**Formation energy and mean nearest-neighbour distance across a set of crystals that contain sulfur**

For 8 crystals that contain sulfur, the table gives the formation energy and mean nearest-neighbour distance obtained from PBE calculations in GPAW. From the formula alone follows the mean atomic mass, which is therefore not a calculated quantity.

| crystal | structure | formation energy (eV/atom) | mean atomic mass (u) | mean nearest-neighbour distance (Å) |
|---|---|---|---|---|
| ZrTiS4 | Pc | −1.2838 | 44.56 | 2.456 |
| ZrTiS4 | P2_1 | −1.3260 | 44.56 | 2.452 |
| LiGaSeS | I2_12_12_1 | −0.9737 | 46.92 | 2.394 |
| KInCuS3 | Imm2 | −0.3761 | 52.27 | 2.446 |
| Cu3Bi2PS6 | P-3m1 | −0.0683 | 69.33 | 2.599 |
| OsS2 | Pa-3 | −0.3825 | 84.78 | 2.307 |
| ZnPb2SeS2 | P3m1 | −0.4786 | 103.81 | 2.721 |
| Ag2Au2SeS | Amm2 | 0.0166 | 120.12 | 2.466 |

In general, a higher formation energy goes with a higher mean atomic mass in this table. Compare KInCuS3 and ZnPb2SeS2. Although the formation energy of KInCuS3 is higher (−0.3761 eV/atom against −0.4786 eV/atom), its mean atomic mass (52.27 u) is lower than the 103.81 u of ZnPb2SeS2. Of all entries, Ag2Au2SeS shows the highest formation energy and ZrTiS4 (P2_1) the lowest, with 0.0166 eV/atom and −1.3260 eV/atom respectively.